**Calculated density, formation energy and mean nearest-neighbour distance of crystals that contain sulfur**

The table lists the density, formation energy and mean nearest-neighbour distance of 17 crystals that contain sulfur, calculated with rev-vdW-DF2 in VASP 6.6.1. The column for mean atomic mass is derived from the formula alone.

| crystal | structure | density (g/cm³) | formation energy (eV/atom) | mean atomic mass (u) | mean nearest-neighbour distance (Å) |
|---|---|---|---|---|---|
| BeS | NiAs type | 2.765 | -0.731 | 20.5 | 2.31 |
| MoS3 | P4/ncc | 3.361 | -0.467 | 48.0 | 2.18 |
| As2S3 | P2_1/c | 3.604 | -0.228 | 49.2 | 2.31 |
| Ge2SO | P-4m2 | 4.433 | -0.390 | 48.3 | 2.36 |
| Ge2Sb2S5 | P-3m1 | 4.533 | -0.354 | 61.0 | 2.69 |
| TiSn2Se4S2 | P3m1 | 5.171 | -0.642 | 73.9 | 2.63 |
| CdSnTeS | Pmn2_1 | 5.280 | -0.322 | 97.7 | 2.72 |
| Cu2SeS | P3m1 | 5.368 | -0.214 | 59.5 | 2.29 |
| Sn2Sb4Te5S3 | Pm | 5.812 | -0.228 | 104.2 | 2.86 |
| Sn4TeSe2S | Pm | 5.827 | -0.438 | 99.1 | 2.76 |
| CdPbS2 | Amm2 | 6.670 | -0.498 | 95.9 | 2.69 |
| NbW3S8 | P-6m2 | 6.834 | -1.019 | 75.1 | 2.43 |
| Hf2TeSeS2 | P2/m | 6.900 | -1.386 | 104.6 | 2.62 |
| Pb2SeS | Pmn2_1 | 7.805 | -0.608 | 131.4 | 2.99 |
| Pb4Te2SeS | Pm | 7.817 | -0.470 | 149.4 | 3.02 |
| PtTeS | P-6m2 | 9.157 | -0.005 | 118.2 | 2.61 |
| Re2TeSe2S | P3m1 | 9.253 | -0.075 | 115.0 | 2.52 |

The highest formation energy in the table belongs to PtTeS (-0.005 eV/atom), the lowest to Hf2TeSeS2 (-1.386 eV/atom). Across the table, knowing the mean nearest-neighbour distance of a crystal says little about its formation energy. With 2.63 Å and 2.62 Å, the mean nearest-neighbour distance of TiSn2Se4S2 and Hf2TeSeS2 is almost equal. Their formation energy differs clearly, -0.642 eV/atom for TiSn2Se4S2 and -1.386 eV/atom for Hf2TeSeS2.